**Table: effective hole mass and band gap of crystals that contain zirconium**

For 6 crystals that contain zirconium, the effective hole mass and band gap were calculated with LDA using SIESTA 5.4.2, and the results are collected in the table below. Each crystal structure was first relaxed with PBE+D3(BJ), and the calculations were then performed on the relaxed structures. The mean atomic mass is not a result of the calculations. It follows directly from the chemical formula.

| crystal | structure | hole mass (mₑ) | mean atomic mass (u) | band gap (eV) |
|---|---|---|---|---|
| ZrHfI2N2 | R3m | 0.60 | 92 | 0.600 |
| ZrTiSeS5 | Pm | 0.61 | 47 | 0.405 |
| ZrPtS4 | P-1 | 0.80 | 69 | 0.788 |
| ZrHfSnS6 | P3m1 | 0.65 | 65 | 0.615 |
| ZrSn3Se6S2 | P3m1 | 0.50 | 82 | 0.358 |
| ZrPtS4 | P2/m | 0.51 | 69 | 0.460 |

The band gap ranges from 0.358 eV for ZrSn3Se6S2 to 0.788 eV for ZrPtS4 (P-1). The band gap and the effective hole mass broadly move together. A crystal with a larger band gap will usually have a larger effective hole mass, though not always. The trend does not hold everywhere. Compare ZrHfI2N2 and ZrTiSeS5, with a band gap of 0.600 eV and 0.405 eV respectively. Although ZrHfI2N2 has the larger band gap, its effective hole mass of 0.60 mₑ is smaller than the 0.61 mₑ found for ZrTiSeS5.

Whether all of these crystals can be made is not something this type of calculation can answer, and some exist only on paper.